Table of transverse speed of sound and Young's modulus for crystals that contain lead

The table covers 14 crystals that contain lead. Their transverse speed of sound and Young's modulus were obtained from calculations with PET-MAD-S 1.6 in UPET.

```
crystal        structure  transverse speed of sound (km/s)  Young's modulus (GPa)
CsPbIF2             Pmmm                               1.0                     15
PdPb4               Ccce                               1.0                     32
Sr2Pb2Bi3Cl3          Cm                               1.1                     23
NaPb3         Cu3Au type                               1.1                     32
Cu2HgPbTe4         I-42m                               1.3                     31
CaPb2P2            P-3m1                               1.5                     36
Pb2BrClF2           P4mm                               1.6                     49
Pb6Te3Se2S          C2/m                               1.7                     56
Li4PbSe2I2        P4/mmm                               1.7                     31
Cd2PbSe2S          P-3m1                               1.9                     69
Ge5Pb              I-4m2                               2.2                     73
MgPbSeS             P3m1                               2.3                     79
SiGe18Pb              Pm                               2.5                     86
Sc3PbC             Pm-3m                               3.3                    165
```

- A higher transverse speed of sound mostly goes with a higher Young's modulus.
- Li4PbSe2I2 has a higher transverse speed of sound than CaPb2P2, 1.7 km/s against 1.5 km/s, but a lower Young's modulus, 31 GPa against 36 GPa. This runs against the trend.
- The highest Young's modulus belongs to Sc3PbC and the lowest Young's modulus to CsPbIF2.